Maximum atomic spin moment, change in volume per atom and distance to the site's neighbours for point defects in crystals that contain germanium

Set: 12 point defects in crystals that contain germanium. Quantities: maximum atomic spin moment, change in volume per atom and distance to the site's neighbours. Source: PBE calculations in the unnamed code.

```
crystal,crystal structure,defect,max. spin moment of an atom (μB),change in volume (%),mean distance to neighbours (Å)
Co3NiSiGe,Pm,16.7% Pd,0.77,4.583,2.650
SiGeSnN4,P2_1/m,25% B,0.21,-4.056,1.618
Sc2ZnGeO6,R3,4.17% F,0.13,0.624,2.315
Ni2SiGe,Pmc2_1,12.5% Co,1.73,-0.226,2.543
FeNi4Ir2Ge,Pmmm,"25% Cu, −0.5% biaxial strain in the (100) plane",2.88,0.621,2.606
Li2GeO3,Cmc2_1,"N-doped, cell of 36 atoms",0.55,0.841,1.990
CoNiGe2,Pmc2_1,"25% Fe, +2% biaxial strain in the (100) plane",1.02,-0.233,2.580
Y2Ge2O7,Fd-3m,"Al-doped, cell of 44 atoms",0.06,-0.035,1.941
GeSnO4,I4_1/a,25% In,0.13,3.199,2.125
Ge,R-3,"2.5% Mn, +2.4% biaxial strain in the (0001) plane",3.38,-1.182,2.566
La3ScGe3,P-6m2,"Ti-doped, cell of 28 atoms",0.60,-1.074,2.594
ZnGeN2,R3m,14.3% Ag,0.15,1.773,2.192
```

The maximum atomic spin moment is largest for Ge with 2.5% Mn and smallest for Al-doped Y2Ge2O7. The two values are 3.38 μB and 0.06 μB. A larger maximum atomic spin moment usually goes with a larger distance to the site's neighbours in this table. Ge with 2.5% Mn goes against this. Its maximum atomic spin moment is larger than that of Co3NiSiGe with 16.7% Pd (3.38 μB against 0.77 μB). Yet its distance to the site's neighbours is smaller (2.566 Å against 2.650 Å). Mean maximum atomic spin moment: 0.22 μB for the 4 crystals that contain oxygen, 1.34 μB for the others.